Calculations with SevenNet-0+D3(BJ) in SevenNet provided the formation energy, lattice parameter c, volume per atom and density for the 12 crystals of space group R3c that contain oxygen in the following table.

```
crystal  formation energy (eV/atom)   c (Å)  volume per atom (Å³)  density (g/cm³)
MgSiO3                      -2.7507  12.379                   8.4              4.0
AlGaO3                      -2.5378  13.257                   9.2              5.2
ScAlO3                      -3.3736  13.224                   9.8              4.0
LuAlO3                      -3.4599  12.832                  10.1              8.3
MgTiO3                      -3.0429  13.789                  10.3              3.9
AlInO3                      -2.3484  13.372                  10.3              6.1
LiTaO3                      -2.7954  13.840                  10.6              7.4
LiNbO3                      -2.5482  13.999                  10.8              4.6
CdTiO3                      -2.3233  13.730                  11.5              6.0
MgZrO3                      -3.1580  14.323                  11.7              4.7
HfCdO3                      -2.6183  14.390                  12.9              8.7
ZrCdO3                      -2.4677  14.625                  13.3              6.3
```

Among these crystals, the largest lattice parameter c belongs to ZrCdO3, at 14.625 Å, and the smallest to MgSiO3, at 12.379 Å. There is a tendency for the volume per atom to be larger where the lattice parameter c is larger. One case against the tendency: AlGaO3, with a larger lattice parameter c than LuAlO3 (13.257 Å against 12.832 Å), has a volume per atom of 9.2 Å³, which is smaller than the 10.1 Å³ of LuAlO3.